# Calculated surface energy and band gap of films with (111) faces

Using CP2K 2026.2 at the LDA level, I obtained the surface energy and band gap for 8 films with (111) faces, as tabulated below.

| crystal | crystal structure | film | surface energy (J/m²) | band gap (eV) |
|---|---|---|---|---|
| Ni3Ge(111) | Cu3Au type | 8.1 Å | 2.157 | 0.0 |
| NiSi2(111) | fluorite | 9.4 Å | 1.315 | 0.0 |
| Co(111) | fcc | 4.0 Å | 2.586 | 0.0 |
| Mg2C(111) | antifluorite | 15.7 Å | 0.940 | 1.1 |
| Te(111) | Pm-3m | 7.3 Å | 0.734 | 0.0 |
| Na2Te(111) | antifluorite | 12.3 Å | 0.264 | 2.1 |
| Ag2O(111) | Pn-3m | 10.9 Å | 0.725 | 0.4 |
| CaCl2(111) | fluorite | 7.6 Å | 0.315 | 5.0 |

At the upper end of the surface energy values lies Co(111) with 2.586 J/m². At the lower end lies Na2Te(111) with 0.264 J/m². A larger band gap mostly goes along with a lower surface energy in this set. Compare Mg2C(111) and Te(111). The band gap of Mg2C(111) is larger (1.1 eV against 0.0 eV), but its surface energy is higher (0.940 J/m² against 0.734 J/m²), contrary to the tendency.